## Table of mean nearest-neighbour distance and density of states near the Fermi level for crystals of space group C2/m that contain sulfur

The table below lists mean nearest-neighbour distance and density of states near the Fermi level for 8 crystals of space group C2/m that contain sulfur, calculated with PBE+D3(BJ) in GPAW.

```
crystal,mean nearest-neighbour distance (Å),DOS within 0.2 eV of the Fermi level (states/eV per atom)
HfSnSe2S2,2.605,0.168
TaPtSe2S2,2.475,0.585
HfSnS4,2.551,0.068
NbPtS4,2.428,0.610
TiTaSe2S2,2.477,0.423
HfTeS,2.649,0.159
TiSnSe2S2,2.529,0.281
TaNbSe2S2,2.508,0.516
```

NbPtS4 has the highest density of states near the Fermi level, 0.610 states/eV per atom, and HfSnS4 the lowest, 0.068 states/eV per atom. The table shows a tendency for density of states near the Fermi level to be lower where mean nearest-neighbour distance is larger. An exception: HfSnSe2S2 has a mean nearest-neighbour distance of 2.605 Å against 2.551 Å for HfSnS4, so the larger value, but a density of states near the Fermi level of 0.168 states/eV per atom against 0.068 states/eV per atom, which is higher. Of the crystals, 3 contain hafnium. Their density of states near the Fermi level averages 0.132 states/eV per atom, against 0.483 states/eV per atom for the remainder.

Some of these crystals exist only on paper. Calculations of this kind cannot show whether all of them can be made.